Calculated band gaps for crystals that contain potassium

The table below gives the band gaps of 15 crystals that contain potassium, as calculated with rSCAN in GPAW. All structures used here had first been relaxed with r2SCAN. The mean atomic mass is not a result of the calculations but follows directly from the formula. Whether all of these crystals can actually be made is not shown by such calculations, and some exist only on paper.

```
crystal        structure  band gap (eV)  mean atomic mass (u)
K2TiCl6            Fm-3m          2.364                    38
KMgSb             P4/nmm          1.700                    62
RbK3Sn2I12            P1          1.099                   109
KSrCO3F            P-6m2          4.707                    29
KCuP            P6_3/mmc          0.000                    45
Cs3KF4             Pm-3m          5.826                    64
KBaNbSnO6          F-43m          3.743                    48
RbKSnI6               Pc          1.055                   112
KBaZrNbO6          F-43m          2.744                    46
KScS2               R-3m          2.124                    37
KSnO3               P4mm          0.000                    41
KSnP            P6_3/mmc          0.000                    63
RbKTiCl6           F-43m          2.399                    43
K2Te        antifluorite          2.486                    69
KZnP            P6_3/mmc          1.318                    45
```

Similar values of mean atomic mass, 64 u for Cs3KF4 and 63 u for KSnP, go here with clearly different band gaps: 5.826 eV and 0.000 eV. No clear relation between the mean atomic mass and the band gap can be seen in this table.